**Survey of minimum direct gaps in crystals that contain bismuth**

Using GPAW 26.7.0 with PBE, we computed the minimum direct gaps for a set of 7 crystals that contain bismuth, listed in the table that follows. Structural relaxation was done in a separate step with r2SCAN, ahead of these calculations. The mean atomic mass listed for each crystal is fixed by its formula and is not an outcome of the calculations.

\begin{tabular}{lrr}
\hline
crystal & mean atomic mass (u) & minimum direct gap (eV) \\
\hline
LaAl2BiO6 (I-42m) & 49.78 & 2.65 \\
Sr2AlBiO6 (Fm-3m) & 50.72 & 0.42 \\
AlBiO3 (R3m) & 56.79 & 2.99 \\
BiCl3 (P6\_3/m) & 78.83 & 3.20 \\
Bi5Sb3S12 (Pm) & 89.74 & 1.36 \\
NaBiTe2 (I4\_1/amd) & 121.79 & 0.46 \\
Bi3AsSe3 (R3m) & 134.11 & 1.43 \\
\hline
\end{tabular}

The minimum direct gap spans from 0.42 eV for Sr2AlBiO6 up to 3.20 eV for BiCl3. The minimum direct gap does not follow the mean atomic mass in any obvious way here. Take LaAl2BiO6 and Sr2AlBiO6. Their mean atomic mass is almost the same, 49.78 u and 50.72 u, but the minimum direct gap comes out clearly different, 2.65 eV and 0.42 eV.